# Crystals of two elements: volume per atom, density of states near the Fermi level, density and formation energy

Here are 14 crystals of two elements together with their volume per atom, density of states near the Fermi level, density and formation energy. These values are calculated, not measured: the method is PBE, and the program is the unnamed code.

| crystal | structure | volume per atom (Å³) | DOS within 0.2 eV of the Fermi level (states/eV per atom) | density (g/cm³) | formation energy (eV/atom) |
|---|---|---|---|---|---|
| TiW2 | C2/m | 16.112 | 0.91 | 14.3 | −0.0679 |
| NiAu | R-3m | 14.676 | 1.27 | 14.5 | 0.1760 |
| Ni5Pd2 | Immm | 12.286 | 1.63 | 9.8 | 0.0360 |
| IrRu2 | Immm | 14.025 | 1.00 | 15.6 | 0.0039 |
| Mn3Ir | P6_3/mmc | 11.677 | 1.10 | 12.7 | −0.1707 |
| Hf3Ge2 | P6_3/mmc | 22.618 | 0.70 | 10.0 | −0.0975 |
| NiCu3 | Fm-3m | 11.670 | 0.44 | 8.9 | 0.0474 |
| CrSb2 | Pnnm | 23.706 | 0.48 | 6.9 | 0.1041 |
| LuAg2 | I4/mmm | 20.702 | 0.38 | 10.4 | −0.3235 |
| CuAu6 | R-3m | 17.230 | 0.30 | 17.1 | −0.0019 |
| NbC | rock salt | 11.278 | 0.37 | 7.7 | −0.6147 |
| FeCu4 | R-3m | 11.935 | 0.52 | 8.6 | 0.0658 |
| ZrAu2 | I4/mmm | 19.065 | 0.58 | 14.1 | −0.6085 |
| SnSb7 | R-3 | 30.549 | 0.47 | 6.6 | 0.1082 |

Plotting volume per atom against formation energy for this table would show a scatter without a clear trend. NbC and ZrAu2 have almost equal formation energy, −0.6147 eV/atom and −0.6085 eV/atom. Their volume per atom, however, is quite different, 11.278 Å³ for NbC and 19.065 Å³ for ZrAu2. Of all the crystals listed, SnSb7 has the largest volume per atom, 30.549 Å³, while NbC has the smallest, 11.278 Å³. The 3 crystals that contain nickel have a mean volume per atom of 12.877 Å³. For the others, the mean is 18.082 Å³. As a rule, PBE slightly overestimates volumes and therefore slightly underestimates densities.